# Mean nearest-neighbour distance and density of selected crystals that contain silicon

The mean nearest-neighbour distance and density of 10 crystals that contain silicon were calculated with LDA, using VASP 6.6.1, and are collected in the table. The mean atomic mass column is obtained from the formula, not from the calculations.

| crystal | mean nearest-neighbour distance (Å) | density (g/cm³) | mean atomic mass (u) |
|---|---|---|---|
| SiSnSe4 (P-3m1) | 2.535 | 3.02 | 77 |
| Si3SnO8 (Cmmm) | 1.800 | 5.26 | 28 |
| CrSi (P2_13) | 2.277 | 5.74 | 40 |
| SiGe2SnO8 (Immm) | 1.846 | 6.04 | 35 |
| MoSi2 (Cmcm) | 2.567 | 6.31 | 51 |
| Si5Ge2Pb5 (P3m1) | 2.584 | 7.02 | 110 |
| CoPt2Si6 (Immm) | 2.337 | 7.85 | 69 |
| FeCo2Si (Heusler) | 2.377 | 8.10 | 50 |
| ZrTa3Si4 (Pmm2) | 2.628 | 9.74 | 93 |
| VPt2Si3 (Pmc2_1) | 2.419 | 10.44 | 88 |

The extremes of mean nearest-neighbour distance are ZrTa3Si4 with 2.628 Å and Si3SnO8 with 1.800 Å. On the whole, the mean nearest-neighbour distance is larger where the mean atomic mass is higher. VPt2Si3 and MoSi2 go against this: VPt2Si3 has the higher mean atomic mass (88 u against 51 u), yet its mean nearest-neighbour distance is smaller (2.419 Å against 2.567 Å).